Calculated density of states near the Fermi level and distance to the site's neighbours for point defects in crystals that contain nitrogen

This file covers 19 point defects in crystals that contain nitrogen. Their density of states near the Fermi level and distance to the site's neighbours are results of calculations with PBEsol in VASP, not measured values.

| crystal | crystal structure | defect | DOS within 0.4 eV of the Fermi level (states/eV per atom) | mean distance to neighbours (Å) |
|---|---|---|---|---|
| B7P3N4 | R3m | 8.33% C | 0.04 | 1.6620 |
| ZrTi3Cr2N6 | P2/m | 16.7% C | 0.47 | 2.1025 |
| TiWN2 | P3m1 | 6.25% O | 0.53 | 2.1257 |
| Ti4CN3 | Pm-3m | 25% Nb | 0.37 | 2.1370 |
| ZrHfTiN3 | P3m1 | Cr-doped, cell of 24 atoms | 0.38 | 2.1380 |
| CrWN2 | Pmm2 | 25% Ta | 0.58 | 2.1416 |
| Ta4CN | P-3m1 | Mo-doped, cell of 24 atoms | 0.37 | 2.1436 |
| MoN | P6_3mc | 12.5% W | 0.40 | 2.1534 |
| Ta2NbN3 | Amm2 | 16.7% O | 0.28 | 2.2373 |
| TiNbCN | P3m1 | 11.1% B | 0.67 | 2.2427 |
| ZrTi4N5 | Immm | 10% O | 0.40 | 2.2435 |
| Ta2W4CN5 | Cm | 10% O | 0.40 | 2.2673 |
| Ti4C3N | Pm-3m | S-doped, cell of 32 atoms | 0.27 | 2.2932 |
| NbMoN2 | P-3m1 | In-doped, cell of 32 atoms | 0.38 | 2.3180 |
| TaWCN | Pmm2 | 12.5% Si | 0.13 | 2.3440 |
| Hf2Ti2C3N | R-3m | 8.33% P | 0.26 | 2.4036 |
| TiTaN2 | P-6 | 16.7% Bi | 0.40 | 2.4262 |
| NaScI2N2 | P4/mbm | 12.5% S | 0.43 | 2.5818 |
| Ti2AlN | P6_3/mmc | In-doped, cell of 32 atoms | 0.45 | 2.9186 |

Within the table, the density of states near the Fermi level is highest for TiNbCN with 11.1% B, at 0.67 states/eV per atom, and lowest for B7P3N4 with 8.33% C, at 0.04 states/eV per atom. These data do not suggest a clear dependence of the distance to the site's neighbours on the density of states near the Fermi level.